Table of change in volume per atom, density of states near the Fermi level and distance to the site's neighbours, point defects in crystals that contain titanium

For 10 point defects in crystals that contain titanium, change in volume per atom, density of states near the Fermi level and distance to the site's neighbours were computed. The method was HSEsol, and the program was the unnamed code. The table shows the results.

| crystal | crystal structure | defect | change in volume (%) | DOS within 0.4 eV of the Fermi level (states/eV per atom) | mean distance to neighbours (Å) |
|---|---|---|---|---|---|
| Ti2N | I4_1/amd | 12.5% V | −1.924 | 0.339 | 1.9650 |
| Ti | hcp | 5.56% Ga | −1.144 | 0.637 | 2.8297 |
| Ti2Rh | I4/mmm | V-doped, cell of 27 atoms | −0.801 | 0.327 | 2.8346 |
| TiAl3 | Cu3Au type | Zn-doped, cell of 32 atoms | −0.381 | 0.416 | 2.7720 |
| TiPt3 | P6_3/mmc | Pd-doped, cell of 32 atoms | −0.119 | 0.238 | 2.7412 |
| Ti5Sn3 | P6_3/mcm | Sb-doped, cell of 32 atoms | −0.106 | 0.509 | 2.8747 |
| TiC | rock salt | Nb-doped, cell of 54 atoms | 0.455 | 0.106 | 2.1643 |
| TiIr3 | Cu3Au type | Nb-doped, cell of 32 atoms | 0.485 | 0.479 | 2.7083 |
| Ti2AlC | P6_3/mmc | 12.5% Sn | 0.708 | 0.262 | 2.9615 |
| TiS | NiAs type | Zr-doped, cell of 36 atoms | 1.345 | 0.356 | 2.5082 |

Ti with 5.56% Ga has the highest density of states near the Fermi level in the table, 0.637 states/eV per atom. The lowest density of states near the Fermi level belongs to Nb-doped TiC, with 0.106 states/eV per atom. Here the density of states near the Fermi level says little about the distance to the site's neighbours. No clear trend is seen.